The band gaps tabulated here were calculated for 11 crystals that contain strontium. The calculations used PBE0 and were run in VASP. The crystal structures were relaxed beforehand with PBE, a different method from the one used for the values here. The mean atomic mass is not a calculated result but follows directly from the chemical formula.

| crystal | structure | mean atomic mass (u) | band gap (eV) |
|---|---|---|---|
| Sr3SnO | Pm-3m | 79.51 | 0.343 |
| K5Sr2P3 | Fmmm | 46.37 | 1.672 |
| SrLi3GaTe4 | P-43m | 76.51 | 2.197 |
| SrLi3InTe4 | P-43m | 81.52 | 2.460 |
| Sr3Ti2PbO9 | P4/mmm | 47.32 | 2.549 |
| SrMgZnN2 | P2/c | 41.06 | 2.844 |
| Sr2TiPbO6 | I4/m | 52.63 | 3.654 |
| BaSrTi2O6 | P4/mmm | 41.67 | 3.896 |
| SrTiO3 | P6_3/mmc | 36.70 | 4.020 |
| BaSrTi2O6 | Amm2 | 41.67 | 4.313 |
| SrCa2F6 | I4/mmm | 31.31 | 9.702 |

The band gap ranges from 0.343 eV for Sr3SnO up to 9.702 eV for SrCa2F6. On balance, a higher mean atomic mass goes with a smaller band gap in this set. SrLi3InTe4 and K5Sr2P3 illustrate an exception: the mean atomic mass of SrLi3InTe4 (81.52 u) is higher than that of K5Sr2P3 (46.37 u), but the band gap of SrLi3InTe4 (2.460 eV) is larger than that of K5Sr2P3 (1.672 eV).